# Point defects in crystals that contain lithium: distance to the site's neighbours and maximum gap near the Fermi level

The table below lists distance to the site's neighbours and maximum gap near the Fermi level for 7 point defects in crystals that contain lithium. These are calculated values, obtained with WC using SIESTA 5.4.2.

```
crystal    crystal structure                                           defect  mean distance to neighbours (Å)  max. gap near the Fermi level (eV)
KLiTe                 P4/nmm  25% Co, +1.5% biaxial strain in the (001) plane                           2.7262                               0.537
Li3Sb               P6_3/mmc                       Pb-doped, cell of 24 atoms                           3.1483                               0.576
Li2ZnCdP2              P-4m2                                         6.25% Pb                           2.7367                               0.890
LiNbO3                   R3c                                           25% Ru                           2.1038                               1.375
Li2ZnSnS4                I-4                       Ga-doped, cell of 32 atoms                           2.3030                               2.064
LiLaSO                P4/nmm                                           25% Hf                           2.0663                               2.441
LiAsF6                   R-3                       Sn-doped, cell of 32 atoms                           1.9989                               4.608
```

The maximum gap near the Fermi level is largest for Sn-doped LiAsF6, with 4.608 eV, and smallest for KLiTe with 25% Co, with 0.537 eV. On the whole, the distance to the site's neighbours goes down as the maximum gap near the Fermi level goes up: where the maximum gap near the Fermi level is larger, the distance to the site's neighbours is usually smaller. Pb-doped Li3Sb and KLiTe with 25% Co are a case where the trend breaks. Although Pb-doped Li3Sb has the larger maximum gap near the Fermi level, at 0.576 eV versus 0.537 eV, its distance to the site's neighbours is larger, at 3.1483 Å versus 2.7262 Å.